### Table of distance to the site's neighbours, density of states near the Fermi level and change in volume per atom for point defects in crystals that contain tin

Calculations with PBEsol in CP2K gave the distance to the site's neighbours, density of states near the Fermi level and change in volume per atom of 9 point defects in crystals that contain tin shown in the table.

```
crystal      crystal structure                      defect  mean distance to neighbours (Å)  DOS within 0.4 eV of the Fermi level (states/eV per atom)  change in volume (%)
LaSn3               Cu3Au type  As-doped, cell of 32 atoms                             3.35                                                      0.541                -0.930
AuSn                 NiAs type                    12.5% Ga                             2.88                                                      0.384                 0.687
Cu3Au3Sn5Bi               P3m1                    16.7% Ag                             2.88                                                      0.373                 0.021
GeSnPb2                    R3m                      25% Sb                             3.02                                                      0.270                 3.215
CdSnSb2                    R3m  In-doped, cell of 28 atoms                             2.84                                                      0.225                 0.572
Ge5Sn3                      Pm                    8.33% Sb                             2.77                                                      0.168                 0.699
Si2Ge3Sn                  P3m1  Sb-doped, cell of 24 atoms                             2.66                                                      0.163                 2.424
SiGeSn                    Pmm2                      25% In                             2.78                                                      0.151                -0.846
Sn3P2N2                 P2_1/m  Se-doped, cell of 28 atoms                             2.85                                                      0.133                 1.918
```

Density of states near the Fermi level and distance to the site's neighbours tend to rise together across the table. One exception: density of states near the Fermi level is 0.168 states/eV per atom for Ge5Sn3 with 8.33% Sb and 0.133 states/eV per atom for Se-doped Sn3P2N2, while distance to the site's neighbours is 2.77 Å for Ge5Sn3 with 8.33% Sb and 2.85 Å for Se-doped Sn3P2N2, so the distance to the site's neighbours of Ge5Sn3 with 8.33% Sb is smaller despite its higher density of states near the Fermi level. Of all entries, As-doped LaSn3 has the highest density of states near the Fermi level, at 0.541 states/eV per atom, and Se-doped Sn3P2N2 the lowest, at 0.133 states/eV per atom.